### Elemental crystals: Fermi velocity, degree of spin polarisation near the Fermi level and net spin moment per atom

For 7 elemental crystals, Fermi velocity, degree of spin polarisation near the Fermi level and net spin moment per atom were calculated with LDA using PySCF 2.15.1. The results are listed below. Before the calculations, each structure was relaxed with PBEsol.

```
crystal  structure  mean Fermi velocity (×10⁵ m/s)  degree of spin polarisation (%)  net moment per atom (μB)
Ni             fcc                           2.886                               80                       0.6
Co             fcc                           3.859                               74                       1.6
Nd             hcp                           1.739                               66                       4.2
Co             hcp                           3.872                               63                       1.6
Nd             bcc                           2.621                               61                       4.4
Nd             fcc                           3.267                               40                       4.2
Gd             hcp                           3.391                               13                       7.8
```

The largest net spin moment per atom in the table belongs to Gd at 7.8 μB, the smallest to Ni at 0.6 μB. Degree of spin polarisation near the Fermi level and net spin moment per atom tend to move in opposite directions: where degree of spin polarisation near the Fermi level is higher, net spin moment per atom is usually smaller. Nd (hcp) and Co (hcp) do not fit this pattern. Degree of spin polarisation near the Fermi level is higher for Nd (hcp) (66 % against 63 %), while its net spin moment per atom is larger (4.2 μB against 1.6 μB). Averaged over the 3 crystals that have the fcc structure, net spin moment per atom is 2.1 μB. Over the other crystals it is 4.5 μB.